For 15 point defects in crystals that contain barium, the substitution energy, change in volume per atom and distance to the site's neighbours were calculated with PBEsol, using VASP 6.6.1. The table collects the results.

```
crystal    crystal structure                      defect  substitution energy (eV)  change in volume (%)  mean distance to neighbours (Å)
BaNa2S2                P-3m1  Se-doped, cell of 30 atoms                      0.16                   1.0                             3.03
Ba2ZrTiO6              Fm-3m  Ni-doped, cell of 40 atoms                      8.35                  -1.3                             1.94
Ba2HfPbO6             P4/mmm  Ni-doped, cell of 40 atoms                      1.68                  -3.7                             1.96
BaSi2                   Pnma  Be-doped, cell of 24 atoms                      1.94                  -1.0                             2.31
BaIr2B2               I4/mmm  Cl-doped, cell of 25 atoms                      0.09                   2.9                             2.71
BaMn2As2              I4/mmm  Sr-doped, cell of 25 atoms                      0.27                  -1.2                             3.66
BaS2                    C2/c  Te-doped, cell of 24 atoms                      0.80                   2.5                             2.46
BaTi2As2O             P4/mmm  Hf-doped, cell of 24 atoms                     -0.04                   1.8                             2.07
Ba2Zr7O16                R-3  Ta-doped, cell of 25 atoms                      2.44                  -1.3                             2.02
Ba3Si4              P4_2/mnm  La-doped, cell of 28 atoms                     -0.62                  -2.6                             3.21
BaZrO3                I4/mcm   F-doped, cell of 30 atoms                      0.60                   0.6                             2.25
BaSrAl8                 C2/m  Zn-doped, cell of 30 atoms                     -0.23                  -0.6                             2.61
BaAl9Fe2              P6/mmm  Co-doped, cell of 24 atoms                     -0.61                  -0.3                             2.45
BaSrTi2O6               P4mm  Fe-doped, cell of 40 atoms                      6.42                  -1.3                             1.92
BaSrBrN                  R3m   O-doped, cell of 28 atoms                     -3.30                  -1.4                             2.71
```

Of all entries, Sr-doped BaMn2As2 shows the largest distance to the site's neighbours and Fe-doped BaSrTi2O6 the smallest distance to the site's neighbours. Crystals with a larger distance to the site's neighbours mostly have a lower substitution energy.

Compare Sr-doped BaMn2As2 with Co-doped BaAl9Fe2: a larger distance to the site's neighbours for Sr-doped BaMn2As2 (3.66 Å against 2.45 Å) comes with a higher substitution energy (0.27 eV against -0.61 eV). Te-doped BaS2 and Hf-doped BaTi2As2O also break the trend. The distance to the site's neighbours of Te-doped BaS2 is larger (2.46 Å vs. 2.07 Å), but its substitution energy is higher (0.80 eV vs. -0.04 eV). Ni-doped Ba2ZrTiO6 and Ni-doped Ba2HfPbO6 have nearly the same distance to the site's neighbours, 1.94 Å and 1.96 Å, but clearly different substitution energies: 8.35 eV and 1.68 eV.